**Computed maximum shift of a host atom and defect formation energy across selenium vacancies**

The maximum shift of a host atom and defect formation energy of 11 selenium vacancies follow, all computed in VASP with r2SCAN+D3(BJ).

```
crystal,crystal structure,defect,max. shift of a host atom (Å),defect formation energy (eV)
TiMoSeS3,P3m1,"Se vacancy, cell of 23 atoms",0.7,1.2
SnSe2,CdI2 type,"Se vacancy, cell of 26 atoms",0.2,2.0
WMoSe2S2,Cm,"Se vacancy (site 2 of 4), cell of 23 atoms",0.1,3.1
Pt2SnSe6,P-3m1,"Se vacancy (site 1 of 3), cell of 35 atoms",0.1,2.2
NbMo3Se8,P-6m2,"Se vacancy (site 4 of 4), cell of 35 atoms",0.1,3.3
HfSnSe4,P-3m1,"Se vacancy (next to 3 Hf), cell of 23 atoms",0.1,4.2
NiTeSe,P3m1,"Se vacancy, cell of 26 atoms",0.2,1.3
Mo2Te3Se,P2_1/m,"Se vacancy, cell of 23 atoms",0.2,3.6
NbWSe4,P-6m2,"Se vacancy (next to 3 Nb), cell of 23 atoms",0.4,2.5
ZrTeSe,P3m1,"Se vacancy, cell of 26 atoms",0.4,3.8
Hf4TeSe7,P3m1,"Se vacancy (site 7 of 7), cell of 35 atoms",0.4,4.2
```

Sorted by defect formation energy, the crystals show no clear pattern in maximum shift of a host atom.